For 17 crystals of space group P3m1 that contain sulfur, bulk modulus, band gap, maximum zone-centre phonon frequency without LO shift and formation energy were calculated with PBE, using GPAW 26.7.0. The results are tabulated below.

```
crystal    bulk modulus (GPa)  band gap (eV)  max. phonon at Γ, no LO shift (cm⁻¹)  formation energy (eV/atom)
Zn2HgTe2S                43.8           0.00                                284.66                     -0.3849
MgZn2CdS4                60.7           1.59                                366.97                     -0.9124
Al2CS                    86.6           1.66                                716.66                     -0.4679
Cd2HgTe2S                39.3           0.00                                245.24                     -0.3944
CdHgTeS                  40.4           0.00                                241.64                     -0.3120
CdHg2Te2S                38.8           0.00                                224.47                     -0.2881
MgHgS2                   52.8           0.83                                311.07                     -0.8007
Hg2SeS                   45.8           0.00                                226.85                     -0.2076
Cd3TeSeS                 43.1           0.00                                251.16                     -0.5526
LaYS3                    61.4           2.14                                278.97                     -2.0826
SnPb2SeS2                40.9           0.17                                220.35                     -0.5030
ZnHgS2                   57.7           0.43                                309.22                     -0.4632
ZnCdHgS3                 55.8           0.50                                307.34                     -0.5245
ZnCd2S3                  57.8           1.16                                311.61                     -0.6881
ZnBeS2                   78.9           3.10                                551.58                     -0.8892
Mg2ZnCdS4                57.2           1.91                                383.71                     -1.0750
Zn3TeSeS                 54.8           0.34                                295.06                     -0.6154
```

Bulk modulus and maximum zone-centre phonon frequency without LO shift tend to rise together: where bulk modulus is higher, maximum zone-centre phonon frequency without LO shift is usually higher. The tendency does not hold for LaYS3 and MgHgS2. Despite a higher bulk modulus (61.4 GPa against 52.8 GPa), LaYS3 has a lower maximum zone-centre phonon frequency without LO shift, 278.97 cm⁻¹ against 311.07 cm⁻¹. Maximum zone-centre phonon frequency without LO shift is highest for Al2CS, at 716.66 cm⁻¹, and lowest for SnPb2SeS2, at 220.35 cm⁻¹.

Band gaps calculated with PBE usually fall short of measured band gaps.